## Lattice parameter c and volume per atom in crystals of space group I-4m2

The following table contains calculated lattice parameter c and volume per atom for 6 crystals of space group I-4m2. The calculations used optB88-vdW as implemented in Quantum ESPRESSO. The mean atomic mass is determined by the formula and requires no calculation.

| crystal | mean atomic mass (u) | c (Å) | volume per atom (Å³) |
|---|---|---|---|
| In3As2P | 87.5 | 18.2598 | 28.4 |
| AlIn2As3 | 80.2 | 18.0595 | 27.2 |
| AlIn2P3 | 58.3 | 17.4093 | 24.3 |
| Al3As2P | 43.6 | 16.9266 | 22.5 |
| Sc2AgAsSe2 | 71.8 | 17.8306 | 27.9 |
| In2AgAsSe2 | 95.1 | 18.6138 | 28.9 |

- Crystals with a higher mean atomic mass generally have a larger volume per atom as well.
- Contrary to this tendency, the volume per atom of AlIn2As3 (27.2 Å³) is smaller than that of Sc2AgAsSe2 (27.9 Å³), even though the mean atomic mass of AlIn2As3 (80.2 u) is higher than that of Sc2AgAsSe2 (71.8 u).
- The volume per atom ranges from 22.5 Å³ for Al3As2P to 28.9 Å³ for In2AgAsSe2.